Crystals that contain gadolinium: mean nearest-neighbour distance and formation energy

What follows are the calculated mean nearest-neighbour distance and formation energy of 13 crystals that contain gadolinium. The method was MACE-MPA-0, and the program was MACE 0.3.16. The calculations did not produce the mean atomic mass. It follows from the formula of each crystal.

| crystal | mean nearest-neighbour distance (Å) | mean atomic mass (u) | formation energy (eV/atom) |
|---|---|---|---|
| Gd2O3 (P-4m2) | 2.32 | 72.50 | −3.422 |
| Gd2SeO2 (I4/mmm) | 2.47 | 85.09 | −3.131 |
| Gd2AlGaO6 (R-3) | 1.99 | 50.72 | −3.094 |
| GdSc2InO6 (P-3m1) | 2.20 | 45.80 | −3.037 |
| Gd2BiO2 (I4/mmm) | 2.53 | 111.10 | −2.746 |
| GdAlGa2O6 (R3) | 1.96 | 41.97 | −2.633 |
| GdBi2BrO4 (P4/mmm) | 2.44 | 89.89 | −2.141 |
| RbGdSe2 (R-3m) | 3.07 | 100.17 | −1.767 |
| Gd3SbC (Pm-3m) | 2.68 | 121.10 | −0.652 |
| GdAl3Au (I4mm) | 2.64 | 87.03 | −0.601 |
| GdGeSn (I-4m2) | 2.82 | 116.20 | −0.431 |
| GdGa (R-3m) | 3.04 | 113.49 | −0.408 |
| GdMn2Sb2 (P-3m1) | 2.79 | 102.13 | −0.253 |

The formation energy spans a range from −3.422 eV/atom for Gd2O3 to −0.253 eV/atom for GdMn2Sb2. Look down the table, and a pattern appears. A larger mean nearest-neighbour distance generally goes with a higher formation energy. Compare Gd2SeO2 with GdAlGa2O6. The mean nearest-neighbour distance is 2.47 Å for Gd2SeO2 and 1.96 Å for GdAlGa2O6. The formation energy is −3.131 eV/atom for Gd2SeO2 and −2.633 eV/atom for GdAlGa2O6. So Gd2SeO2 has the larger mean nearest-neighbour distance but the lower formation energy. On average, the formation energy is −2.886 eV/atom for the 7 crystals that contain oxygen. For the rest, it is −0.685 eV/atom. Take RbGdSe2 and GdGa. Their mean nearest-neighbour distance is almost equal, at 3.07 Å and 3.04 Å. Yet the formation energy is −1.767 eV/atom for one and −0.408 eV/atom for the other.